Listed: lattice parameter c, formation energy and bulk modulus of 6 crystals of the CdI2 type. All values were calculated with PBE+D3(BJ) in VASP.

```
crystal  c (Å)  formation energy (eV/atom)  bulk modulus (GPa)
PtAs2    4.886                     -0.1955                 106
RuSe2    5.210                     -0.1606                  70
TiS2     5.510                     -1.4126                  46
TiSe2    5.861                     -1.1210                  44
WS2      5.895                     -0.6560                  58
TiTe2    6.370                     -0.7008                  42
```

Where the lattice parameter c is larger, the bulk modulus is mostly lower. An exception is WS2: its lattice parameter c is larger than that of TiS2 (5.895 Å against 5.510 Å), yet its bulk modulus is higher (58 GPa against 46 GPa).

TiTe2 has the largest lattice parameter c (6.370 Å) and PtAs2 the smallest lattice parameter c (4.886 Å). TiS2 5.510 Å, TiSe2 5.861 Å, TiTe2 6.370 Å: one element moves down its group of the periodic table, and the lattice parameter c increases each time. A mean lattice parameter c of 5.914 Å is found for the 3 crystals that contain titanium, against 5.330 Å for the rest.